A table of mean nearest-neighbour distance and density for crystals that contain tantalum

Calculations with PET-OMat-S, carried out in UPET, give the mean nearest-neighbour distance and density of the 8 crystals that contain tantalum listed below. No calculation is needed for the mean atomic mass, which is given by the formula.

```
crystal        structure  mean nearest-neighbour distance (Å)  mean atomic mass (u)  density (g/cm³)
TaFeGePbO6         F-43m                               2.1267                  61.3            8.282
K2TaNbO6          P4/mmm                               2.1840                  44.8            5.638
Ta3VC4             Pm-3m                               2.2104                  80.2           12.335
Zr2HfTi4TaSi8         Cm                               2.5239                  59.9            6.236
TaCu6W             P-6m2                               2.5879                  93.3           11.758
ScTaGe4             F222                               2.6961                  86.1            8.265
Ta3WMo2             Amm2                               2.7447                 153.1           14.973
TaNb2W3             Amm2                               2.7682                 153.0           14.837
```

The mean nearest-neighbour distance spans from 2.1267 Å for TaFeGePbO6 up to 2.7682 Å for TaNb2W3. Where the mean nearest-neighbour distance is larger, the mean atomic mass is mostly higher too. For K2TaNbO6 and TaFeGePbO6 the tendency does not hold. With 2.1840 Å, the mean nearest-neighbour distance of K2TaNbO6 is larger than the 2.1267 Å of TaFeGePbO6, yet its mean atomic mass, 44.8 u, is lower than 61.3 u.